### Calculated density, band gap and volume per atom for crystals of space group Ima2

The table gives density, band gap and volume per atom of 13 crystals of space group Ima2. These are calculated values, obtained with r2SCAN in GPAW. The mean atomic mass is not a calculated result. It follows from the formula.

\begin{tabular}{lrrrr}
\hline
crystal & mean atomic mass (u) & density (g/cm³) & band gap (eV) & volume per atom (Å³) \\
\hline
In2TeS & 97.3 & 5.5 & 0.2 & 29.53 \\
GaInTeSe & 97.8 & 5.6 & 0.7 & 28.81 \\
GaInSbAs & 95.3 & 5.5 & 0.0 & 28.59 \\
GeSnSeS3 & 61.1 & 4.5 & 0.4 & 22.57 \\
FeSnPb & 127.3 & 9.9 & 0.0 & 21.39 \\
HfTaSi & 129.2 & 12.5 & 0.0 & 17.21 \\
Ba2In2O5 & 64.9 & 6.3 & 1.3 & 17.13 \\
In2Pb2O5 & 80.4 & 8.2 & 1.7 & 16.23 \\
TaNbSi & 100.6 & 10.3 & 0.0 & 16.19 \\
Sr2In2O5 & 53.9 & 5.7 & 1.4 & 15.64 \\
TaReSi & 131.7 & 14.7 & 0.0 & 14.91 \\
TaRuSi & 103.4 & 11.8 & 0.0 & 14.60 \\
SiGeC & 37.6 & 4.6 & 0.0 & 13.64 \\
\hline
\end{tabular}

TaReSi has the highest density in the table, at 14.7 g/cm³. GeSnSeS3 has the lowest, at 4.5 g/cm³. In most cases, a higher density goes with a higher mean atomic mass. Compare Ba2In2O5 and In2TeS. Density: 6.3 g/cm³ and 5.5 g/cm³. Mean atomic mass: 64.9 u and 97.3 u. So Ba2In2O5 has the higher density but the lower mean atomic mass. In2TeS is less dense than Ba2In2O5 although its atoms are heavier. The reason is volume: 29.53 Å³ per atom for In2TeS, against 17.13 Å³ for Ba2In2O5. Density is mean atomic mass over volume per atom. Compare also In2Pb2O5 with GaInTeSe. The density is higher for In2Pb2O5 (8.2 g/cm³) than for GaInTeSe (5.6 g/cm³). The mean atomic mass does not follow. It is lower for In2Pb2O5 (80.4 u) than for GaInTeSe (97.8 u). More room per atom explains the result. The volume per atom is 28.81 Å³ for GaInTeSe and 16.23 Å³ for In2Pb2O5. With density equal to mean atomic mass over volume per atom, GaInTeSe ends up less dense than In2Pb2O5 despite its heavier atoms. GaInTeSe (5.6 g/cm³) and Sr2In2O5 (5.7 g/cm³) are close in density. Their mean atomic mass values, 97.8 u and 53.9 u, are well apart.